**Band gaps for crystals that contain oxygen**

For 10 crystals that contain oxygen, the band gaps were calculated with AM05 in VASP 6.6.1. The values are given below. The crystal structures had been relaxed beforehand with PBEsol. Values of mean atomic mass follow directly from the chemical formula.

```
crystal             mean atomic mass (u)  band gap (eV)
SrCaScReO6 (R-3m)                   45.5          0.000
SiGeO4 (C222_1)                     27.5          4.237
La2ZrCoO6 (P4/mmm)                  52.4          0.000
TaVO4 (I-4m2)                       49.3          0.000
In2O3 (Ia-3)                        55.5          1.128
Hf3N2O3 (Cmc2_1)                    76.4          3.253
Ba2HfTiO6 (P4/mmm)                  59.7          1.770
TlSn2SbO6 (Amm2)                    66.0          0.870
BiSbO4 (P-4m2)                      65.8          0.000
K2NbCuO4 (P-6m2)                    37.3          0.000
```

The band gap does not follow the mean atomic mass in any clear way here.